Table of mean nearest-neighbour distance, minimum direct gap, electron affinity and surface energy, films with (100) faces

The table below lists the mean nearest-neighbour distance, minimum direct gap, electron affinity and surface energy of 15 films with (100) faces, calculated with PBEsol in Quantum ESPRESSO 7.5.

```
crystal	crystal structure	film	mean nearest-neighbour distance (Å)	minimum direct gap (eV)	electron affinity (eV)	surface energy (J/m²)
VBS4(100)	I-4	5.1 Å	1.98	0.43	5.447	0.0
Pb4TeSe2S(100)	I4/mmm	6.2 Å	2.80	1.02	3.278	0.2
Li2CN2(100)	I4/mmm	3.7 Å	1.53	3.63	1.356	0.4
InAgSe2(100)	P4/nmm	7.9 Å	2.56	0.35	4.533	0.4
SrBrF(100)	P4/nmm	8.4 Å	2.63	4.37	1.626	0.5
NaLaCd4P4(100)	P2/m	14.0 Å	2.63	0.90	3.421	0.5
YVO4(100)	I4_1/amd	7.1 Å	1.79	3.29	4.247	0.6
Ga2PN(100)	Pmn2_1	7.0 Å	1.99	1.91	3.725	0.6
AlBN2(100)	Pmn2_1	9.9 Å	1.61	2.90	2.277	0.9
Sc2InN3(100)	C2/m	13.6 Å	2.22	0.92	3.395	1.1
HfTiO4(100)	C2/m	5.1 Å	1.94	2.95	3.252	1.1
BaSrZr2O6(100)	I-42m	11.6 Å	2.14	3.63	2.361	1.2
HfNbNO3(100)	P2_1	5.0 Å	1.95	2.50	4.678	1.2
SnO2(100)	P4_2/mnm	4.8 Å	2.02	1.94	6.244	1.3
IrWO4(100)	P-42_1m	9.2 Å	1.90	0.28	5.128	1.3
```

On the whole, the electron affinity is smaller where the minimum direct gap is larger, though the tendency is not strict. YVO4(100) and Pb4TeSe2S(100) run against this tendency. YVO4(100) has the larger minimum direct gap of the two (3.29 eV against 1.02 eV), yet its electron affinity is larger (4.247 eV against 3.278 eV). The same departure is seen for HfNbNO3(100) relative to NaLaCd4P4(100). Although HfNbNO3(100) has the larger minimum direct gap (2.50 eV against 0.90 eV for NaLaCd4P4(100)), its electron affinity, 4.678 eV, is larger than that of NaLaCd4P4(100), which is 3.421 eV. A similar minimum direct gap does not imply a similar electron affinity: Ga2PN(100) (1.91 eV) and SnO2(100) (1.94 eV) have values of the electron affinity of 3.725 eV and 6.244 eV. SnO2(100) shows the largest electron affinity, 6.244 eV, whereas Li2CN2(100) shows the smallest, 1.356 eV.